For 12 fluorine vacancies I ran SevenNet-0 calculations in SevenNet 0.13.0 to get the defect formation energy and maximum shift of a host atom. The values are in the table.

```json
[
  {"crystal": "CaF2", "crystal structure": "Pnma", "defect": "F vacancy (3-fold site), cell of 23 atoms", "defect formation energy (eV)": 6.52, "max. shift of a host atom (Å)": 0.12},
  {"crystal": "LuYF6", "crystal structure": "Fm-3m", "defect": "F vacancy, cell of 31 atoms", "defect formation energy (eV)": 5.83, "max. shift of a host atom (Å)": 0.18},
  {"crystal": "Y3Si2F", "crystal structure": "P-4m2", "defect": "F vacancy, cell of 23 atoms", "defect formation energy (eV)": 4.88, "max. shift of a host atom (Å)": 0.20},
  {"crystal": "Na2LiF3", "crystal structure": "P-3m1", "defect": "F vacancy (next to 3 Li and 3 Na), cell of 23 atoms", "defect formation energy (eV)": 5.55, "max. shift of a host atom (Å)": 0.21},
  {"crystal": "Y3SiF5", "crystal structure": "P-62m", "defect": "F vacancy (3-fold site), cell of 26 atoms", "defect formation energy (eV)": 5.81, "max. shift of a host atom (Å)": 0.22},
  {"crystal": "H4NF", "crystal structure": "P6_3mc", "defect": "F vacancy, cell of 35 atoms", "defect formation energy (eV)": 4.36, "max. shift of a host atom (Å)": 0.26},
  {"crystal": "AlF3", "crystal structure": "Cmcm", "defect": "F vacancy (site 1 of 4), cell of 23 atoms", "defect formation energy (eV)": 5.95, "max. shift of a host atom (Å)": 0.35},
  {"crystal": "LuSc2F9", "crystal structure": "Cmmm", "defect": "F vacancy (site 3 of 4), cell of 23 atoms", "defect formation energy (eV)": 5.75, "max. shift of a host atom (Å)": 0.37},
  {"crystal": "CsHgF3", "crystal structure": "P4/mmm", "defect": "F vacancy (site 1 of 2), +2% biaxial strain in the (001) plane, cell of 29 atoms", "defect formation energy (eV)": 2.65, "max. shift of a host atom (Å)": 0.37},
  {"crystal": "MgCdF4", "crystal structure": "Cmmm", "defect": "F vacancy (4-fold site), +1.5% biaxial strain in the (010) plane, cell of 23 atoms", "defect formation energy (eV)": 3.89, "max. shift of a host atom (Å)": 0.42},
  {"crystal": "BaCuF4", "crystal structure": "Cmc2_1", "defect": "F vacancy (site 3 of 4), cell of 23 atoms", "defect formation energy (eV)": 2.52, "max. shift of a host atom (Å)": 0.50},
  {"crystal": "CsBe2BO3F2", "crystal structure": "R32", "defect": "F vacancy, cell of 35 atoms", "defect formation energy (eV)": 4.75, "max. shift of a host atom (Å)": 0.52}
]
```

I get the smallest maximum shift of a host atom for the F vacancy in CaF2 (0.12 Å) and the largest maximum shift of a host atom for the F vacancy in CsBe2BO3F2 (0.52 Å). As a rough rule, a higher defect formation energy comes with a smaller maximum shift of a host atom in these crystals. Compare the F vacancy in AlF3 and the F vacancy in Y3Si2F. The defect formation energy of the F vacancy in AlF3 is higher (5.95 eV against 4.88 eV), and still its maximum shift of a host atom is larger (0.35 Å against 0.20 Å).

Defect energies are for neutral defects, with atoms exchanged with the pure elements.